Band gap and effective electron mass of crystals that contain mercury

For 9 crystals that contain mercury, the band gap and effective electron mass were calculated with LDA. The calculations were run in SIESTA 5.4.2, and the results are collected in the table. The calculations were done on structures that had previously been relaxed with PBEsol. Mean atomic masses are taken from the formulas and are not results of the calculations. Measured band gaps are usually larger than those calculated with LDA.

```
crystal          structure  band gap (eV)  electron mass (mₑ)  mean atomic mass (u)
Mg2HgO3              P-3m1            0.9               0.223                    50
AlGaHgO4               R3m            0.6               0.199                    52
Mg3Zn3Cd4Hg2S12       P31m            1.3               0.144                    63
Al2HgS4             spinel            1.5               0.143                    55
Mg3Zn3CdHg5S12        P31m            0.8               0.109                    74
ZnCd2HgS4               Cm            0.4               0.096                    77
MgHgSe2                 Pm            0.5               0.070                    96
ZnHgS2                P3m1            0.4               0.067                    83
Zn2CdHgTe4            P3m1            0.3               0.037                   119
```

In general, the band gap is larger where the effective electron mass is larger. Mg2HgO3 and Al2HgS4 go against this. Although the effective electron mass of Mg2HgO3 (0.223 mₑ) is larger than that of Al2HgS4 (0.143 mₑ), a smaller band gap is obtained for Mg2HgO3: 0.9 eV against 1.5 eV. Among the listed crystals, the band gap is largest for Al2HgS4, at 1.5 eV, and smallest for Zn2CdHgTe4, at 0.3 eV.